# Computed maximum zone-centre phonon frequency without LO shift and minimum optical phonon frequency for crystals of two elements

The table lists the maximum zone-centre phonon frequency without LO shift and minimum optical phonon frequency of 9 crystals of two elements, which we calculate with PET-MAD-S 1.6 in UPET 0.3.1.

\begin{tabular}{lrr}
\hline
crystal & max. phonon at Γ, no LO shift (cm⁻¹) & min. optical phonon at Γ (cm⁻¹) \\
\hline
Li3Ag (Fm-3m) & 352.55 & 174.61 \\
Si2Ge (Imm2) & 481.57 & 109.25 \\
ZrNi2 (cubic Laves) & 311.23 & 100.52 \\
Li2Mg (cubic Laves) & 504.82 & 100.19 \\
Cu2Ru (CdI2 type) & 225.50 & 99.74 \\
ThZn2 (P6/mmm) & 171.08 & 98.12 \\
WAs (I4\_1md) & 278.67 & 86.54 \\
K3As (Fm-3m) & 125.65 & 68.66 \\
BaSn3 (Cu3Au type) & 129.97 & -85.07 \\
\hline
\end{tabular}

- Li2Mg has the highest maximum zone-centre phonon frequency without LO shift in the table (504.82 cm⁻¹), and K3As has the lowest maximum zone-centre phonon frequency without LO shift (125.65 cm⁻¹).
- The minimum optical phonon frequency mostly increases along with the maximum zone-centre phonon frequency without LO shift: a higher maximum zone-centre phonon frequency without LO shift usually comes with a higher minimum optical phonon frequency.
- Compared with Li3Ag, Li2Mg has a higher maximum zone-centre phonon frequency without LO shift (504.82 cm⁻¹ against 352.55 cm⁻¹) but a lower minimum optical phonon frequency (100.19 cm⁻¹ against 174.61 cm⁻¹), contrary to the trend.

A negative frequency in this table stands for an imaginary mode and indicates that the crystal is not stable in the structure considered.